Here are 15 crystals that contain tungsten. For each I give the Debye temperature, formation energy and longitudinal speed of sound as I calculated them at the PET-OMAD-S level with UPET.

\begin{tabular}{lrrr}
\hline
crystal & elastic Debye temperature (K) & formation energy (eV/atom) & longitudinal speed of sound (km/s) \\
\hline
HfTiWN3 (P3m1) & 433.1 & -1.28 & 5.842 \\
V2WP3 (P-62c) & 569.9 & -0.83 & 6.925 \\
TaNbW2C2N2 (Pm) & 601.9 & -0.75 & 6.771 \\
W2MoSi6 (Fmmm) & 602.2 & -0.50 & 7.027 \\
NbW3Si8 (P2/m) & 574.1 & -0.48 & 6.778 \\
W2MoSi6 (C222) & 546.9 & -0.45 & 6.673 \\
Ti2WSi2Ge4 (C2) & 489.4 & -0.41 & 6.032 \\
WMoSi3Ge (Amm2) & 577.6 & -0.41 & 6.820 \\
ZrWSi3Ge (Amm2) & 469.6 & -0.36 & 6.052 \\
TiW4 (I4/m) & 315.1 & -0.07 & 4.724 \\
Ta3VW2C6 (P-6) & 486.6 & -0.04 & 5.992 \\
WGe2 (I4/mmm) & 450.4 & -0.03 & 5.519 \\
VWGe2 (Pmm2) & 355.1 & -0.02 & 5.122 \\
Nb3W2 (Fmmm) & 277.6 & -0.01 & 4.596 \\
Ti4W5 (P-3m1) & 219.5 & 0.01 & 4.203 \\
\hline
\end{tabular}

I get the highest formation energy for Ti4W5 (0.01 eV/atom) and the lowest formation energy for HfTiWN3 (−1.28 eV/atom). There is a loose tendency for crystals with a higher formation energy to have a lower longitudinal speed of sound. Compare WMoSi3Ge with HfTiWN3. The formation energy of WMoSi3Ge is −0.41 eV/atom, that of HfTiWN3 −1.28 eV/atom, but the longitudinal speed of sound of WMoSi3Ge, 6.820 km/s, is higher than that of HfTiWN3, 5.842 km/s.

Calculations of this kind do not tell us whether all of these crystals can actually be made, and some of them exist only on paper.